We calculated the formation energy, density and mean nearest-neighbour distance of 9 crystals of space group Fddd with PBEsol, using SIESTA, and collected the results in this table.

\begin{tabular}{lrrr}
\hline
crystal & formation energy (eV/atom) & density (g/cm³) & mean nearest-neighbour distance (Å) \\
\hline
ZrAl2 & -0.22 & 4.3 & 2.69 \\
ZrGa2 & -0.36 & 7.1 & 2.63 \\
HfSi2 & -0.64 & 8.2 & 2.62 \\
TaSi2 & -0.56 & 9.1 & 2.54 \\
TiSi2 & -0.68 & 4.2 & 2.53 \\
ZrSb2 & -0.47 & 8.1 & 3.08 \\
Rb2TaAgS4 & -1.16 & 4.2 & 2.60 \\
ZrSn2 & -0.51 & 8.1 & 2.96 \\
K2TaAgS4 & -1.13 & 3.8 & 2.57 \\
\hline
\end{tabular}

The mean nearest-neighbour distance and the formation energy mostly move together, so a larger mean nearest-neighbour distance usually means a higher formation energy. Not every pair fits. The mean nearest-neighbour distance of ZrSb2 is larger than that of ZrAl2 (3.08 Å against 2.69 Å), and still the formation energy of ZrSb2 is lower (-0.47 eV/atom against -0.22 eV/atom). With a mean nearest-neighbour distance of 2.62 Å for HfSi2 and 2.60 Å for Rb2TaAgS4, the two are almost level, yet their values of formation energy differ clearly, at -0.64 eV/atom and -1.16 eV/atom.